# On the outward shift of the neighbours, maximum shift of a host atom and defect formation energy of point defects in crystals that contain yttrium

The outward shift of the neighbours, maximum shift of a host atom and defect formation energy of 14 point defects in crystals that contain yttrium were calculated with PET-OMat-S by means of UPET 0.3.1. The values are reported in the table below.

```
crystal       crystal structure                                                     defect  mean outward shift of neighbours (Å)  max. shift of a host atom (Å)  defect formation energy (eV)
Y2CS                       R-3m                                Y vacancy, cell of 27 atoms                                  0.15                            0.2                          6.57
Y3Al2GaIn2N8                 Cm           Y-on-In antisite (site 2 of 2), cell of 32 atoms                                  0.04                            0.4                         -3.97
YAl2InN4                  P-42m                         Al-on-Y antisite, cell of 32 atoms                                 -0.25                            0.3                         -0.19
YMo4N5                   P4/mmm                  N vacancy (4-fold site), cell of 29 atoms                                 -0.15                            0.2                          1.66
Y2Sc2InN5                  C2/m         N vacancy (next to 2 Sc and 4 Y), cell of 29 atoms                                  0.07                            0.1                          3.78
YMg2                   P6_3/mmc                                Y vacancy, cell of 35 atoms                                  0.02                            0.1                          1.54
YSc3O6                       R3                 Sc vacancy (site 1 of 3), cell of 39 atoms                                  0.29                            0.4                         13.00
YRh2                cubic Laves                               Rh vacancy, cell of 23 atoms                                  0.00                            0.0                          2.18
YSc2Al2N5                  C2/m                               Al vacancy, cell of 29 atoms                                  0.21                            0.3                          7.02
Y4AlInN6                   P3m1                  N vacancy (site 4 of 6), cell of 35 atoms                                  0.15                            0.3                          3.00
YScTa2O8                     P2                 Ta vacancy (site 2 of 2), cell of 23 atoms                                  0.33                            0.7                         17.18
Y2Mg                        R32  Mg-on-Y antisite (next to 6 Mg and 6 Y), cell of 24 atoms                                 -0.02                            0.1                          0.05
LaYTa2O8                     C2           Y-on-Ta antisite (site 1 of 2), cell of 24 atoms                                  0.27                            0.3                          3.85
GdYSb2                     R-3m                         Gd-on-Y antisite, cell of 28 atoms                                  0.01                            0.0                         -0.01
```

The highest defect formation energy in the table is found for the Ta vacancy in YScTa2O8 (17.18 eV), and the lowest defect formation energy for the Y-on-In antisite in Y3Al2GaIn2N8 (-3.97 eV). Crystals with a higher defect formation energy tend to have a larger outward shift of the neighbours as well. An exception is provided by the N vacancy in YMo4N5 and the Y-on-In antisite in Y3Al2GaIn2N8. The defect formation energy is higher for the N vacancy in YMo4N5, at 1.66 eV compared with -3.97 eV, yet the outward shift of the neighbours of the N vacancy in YMo4N5 is smaller, at -0.15 Å compared with 0.04 Å. All defects are taken to be neutral. Their energies are given for atoms exchanged with the pure elements.